# Crystals of four elements: formation energy, volume per atom and density

This table holds calculated formation energy, volume per atom and density for 7 crystals of four elements. The method was r2SCAN+D3(BJ), and the program was VASP 6.6.1. The column of mean atomic mass needs no calculation. The formula fixes it.

```
crystal	formation energy (eV/atom)	mean atomic mass (u)	volume per atom (Å³)	density (g/cm³)
WMoTe2Se2 (P3m1)	-0.4084	115.5	22.89	8.377
Ta3MoTe2Se6 (Pmm2)	-0.7217	114.0	23.16	8.171
TiPt3Se7S (Pm)	-0.6402	101.5	21.39	7.880
InBi2SbTe6 (Pm)	-0.2575	142.0	33.55	7.030
PtSnTe2S2 (P2/m)	-0.4217	105.5	25.73	6.811
ReWMo2S8 (Pmm2)	-0.8766	68.2	17.86	6.342
Na2La2SbCl5 (I4/mmm)	-2.0179	62.3	33.75	3.064
```

The formation energy is highest for InBi2SbTe6 and lowest for Na2La2SbCl5. The two values are −0.2575 eV/atom and −2.0179 eV/atom. A higher mean atomic mass usually goes with a higher formation energy in this table.

Compare Ta3MoTe2Se6 and TiPt3Se7S. Ta3MoTe2Se6 has the higher mean atomic mass, 114.0 u against 101.5 u. Its formation energy, −0.7217 eV/atom, is still lower than the −0.6402 eV/atom of TiPt3Se7S. Among the 4 crystals that contain tellurium, the mean formation energy is −0.4523 eV/atom. Among the others it is −1.1782 eV/atom.